This table covers 11 point defects in crystals that contain potassium. The columns give change in volume per atom, distance to the site's neighbours and maximum gap near the Fermi level, calculated with r2SCAN using VASP.

```json
[
  {"crystal": "K4CdAs2", "crystal structure": "R-3m", "defect": "Sr-doped, cell of 28 atoms", "change in volume (%)": -1.546, "mean distance to neighbours (Å)": 3.71, "max. gap near the Fermi level (eV)": 0.909},
  {"crystal": "KCrS2", "crystal structure": "R-3m", "defect": "25% Sr", "change in volume (%)": 0.877, "mean distance to neighbours (Å)": 2.99, "max. gap near the Fermi level (eV)": 1.348},
  {"crystal": "KVH3", "crystal structure": "cubic perovskite", "defect": "Mo-doped, cell of 40 atoms", "change in volume (%)": 0.184, "mean distance to neighbours (Å)": 1.93, "max. gap near the Fermi level (eV)": 1.805},
  {"crystal": "K2O", "crystal structure": "antifluorite", "defect": "Cl-doped, cell of 24 atoms", "change in volume (%)": 9.271, "mean distance to neighbours (Å)": 3.10, "max. gap near the Fermi level (eV)": 1.805},
  {"crystal": "K2CaC2O6", "crystal structure": "R-3m", "defect": "25% Sr", "change in volume (%)": -3.835, "mean distance to neighbours (Å)": 2.74, "max. gap near the Fermi level (eV)": 2.500},
  {"crystal": "KLaSiS4", "crystal structure": "P2_1/m", "defect": "6.25% Cl", "change in volume (%)": 0.547, "mean distance to neighbours (Å)": 2.26, "max. gap near the Fermi level (eV)": 3.112},
  {"crystal": "KCl", "crystal structure": "rock salt", "defect": "Cs-doped, cell of 32 atoms", "change in volume (%)": 2.653, "mean distance to neighbours (Å)": 3.32, "max. gap near the Fermi level (eV)": 5.756},
  {"crystal": "K3Ag3As2", "crystal structure": "R-3m", "defect": "Si-doped, cell of 32 atoms", "change in volume (%)": 0.012, "mean distance to neighbours (Å)": 2.50, "max. gap near the Fermi level (eV)": 0.996},
  {"crystal": "K2CdSe2O6", "crystal structure": "R-3m", "defect": "Bi-doped, cell of 44 atoms", "change in volume (%)": 2.535, "mean distance to neighbours (Å)": 2.00, "max. gap near the Fermi level (eV)": 3.623},
  {"crystal": "K2PtC2", "crystal structure": "P-3m1", "defect": "16.7% B", "change in volume (%)": 3.251, "mean distance to neighbours (Å)": 1.41, "max. gap near the Fermi level (eV)": 0.813},
  {"crystal": "Rb3KZnP2", "crystal structure": "R3m", "defect": "25% Se", "change in volume (%)": 5.096, "mean distance to neighbours (Å)": 2.37, "max. gap near the Fermi level (eV)": 0.575}
]
```

No clear pattern links the maximum gap near the Fermi level to the distance to the site's neighbours in this set. The maximum gap near the Fermi level ranges from 0.575 eV for Rb3KZnP2 with 25% Se to 5.756 eV for Cs-doped KCl.